Calculations with PBEsol in Quantum ESPRESSO 7.5 gave the defect formation energy and gap between filled and empty levels of 8 point defects in crystals that contain phosphorus, which are collected in this table.

| crystal | crystal structure | defect | defect formation energy (eV) | gap between filled and empty levels (eV) |
|---|---|---|---|---|
| Ga2AsP | P3m1 | As-on-P antisite (site 3 of 3), cell of 36 atoms | 0.17 | 0.89 |
| GaIn5P6 | P-4m2 | Ga-on-In antisite (site 3 of 3), cell of 24 atoms | -0.28 | 0.60 |
| AlGaIn4As2P4 | C222 | As-on-P antisite, cell of 24 atoms | 0.12 | 0.58 |
| Ga3As2P | P3m1 | P-on-Ga antisite (site 2 of 6), cell of 36 atoms | 2.56 | 0.15 |
| Ga3SbP2 | I-4m2 | Ga-on-P antisite, cell of 30 atoms | 1.82 | 0.00 |
| AlGa2AsP2 | Cm | Al interstitial, cell of 37 atoms | 3.43 | 0.00 |
| B5As2P3 | R3m | B interstitial, cell of 41 atoms | 4.86 | 0.00 |
| AlGaAsP | Pmm2 | Al-on-P antisite, cell of 32 atoms | 3.45 | 0.00 |

Crystals with a larger gap between filled and empty levels mostly had a lower defect formation energy. One counterexample was the As-on-P antisite in Ga2AsP, whose gap between filled and empty levels of 0.89 eV was larger than that of the Ga-on-In antisite in GaIn5P6, at 0.60 eV. Its defect formation energy, 0.17 eV, was nevertheless higher than the -0.28 eV found for the Ga-on-In antisite in GaIn5P6.

The defects were neutral, and their energies were for atoms exchanged with the pure elements.